Crystals of space group P4/nmm that contain nitrogen: minimum optical phonon frequency, basal-plane product of resistivity and mean free path and c-axis Drude plasma energy

We calculated the minimum optical phonon frequency, basal-plane product of resistivity and mean free path and c-axis Drude plasma energy of 11 crystals of space group P4/nmm that contain nitrogen. The method was PBEsol, and the program was the unnamed code.

| crystal | min. optical phonon at Γ (cm⁻¹) | basal-plane product of resistivity and mean free path (×10⁻¹⁶ Ω m²) | c-axis Drude plasma energy (eV) |
|---|---|---|---|
| ZrVN | 175.51 | 12.05 | 4.91 |
| HfNbN | 121.28 | 10.75 | 3.90 |
| TaMoN | 112.08 | 9.12 | 2.77 |
| TaVN | 109.25 | 8.76 | 3.15 |
| TaNbN | 99.96 | 6.84 | 2.94 |
| VWN | 94.57 | 5.85 | 2.50 |
| RuWN | 82.54 | 5.74 | 3.72 |
| HfTaN | 82.33 | 8.90 | 2.68 |
| TaRuN | 73.23 | 6.66 | 2.40 |
| TiWN | 57.68 | 5.57 | 2.33 |
| ZrWN | 24.28 | 8.48 | 3.15 |

The minimum optical phonon frequency of ZrVN is the highest in this set, at 175.51 cm⁻¹. At the other end, ZrWN has a minimum optical phonon frequency of 24.28 cm⁻¹. In this table, minimum optical phonon frequency and basal-plane product of resistivity and mean free path mostly rise together. A few crystals may depart from this. Compare RuWN with ZrWN. The minimum optical phonon frequency is 82.54 cm⁻¹ for RuWN and 24.28 cm⁻¹ for ZrWN. The basal-plane product of resistivity and mean free path, however, is 5.74 ×10⁻¹⁶ Ω m² for RuWN and 8.48 ×10⁻¹⁶ Ω m² for ZrWN, so that of RuWN is smaller.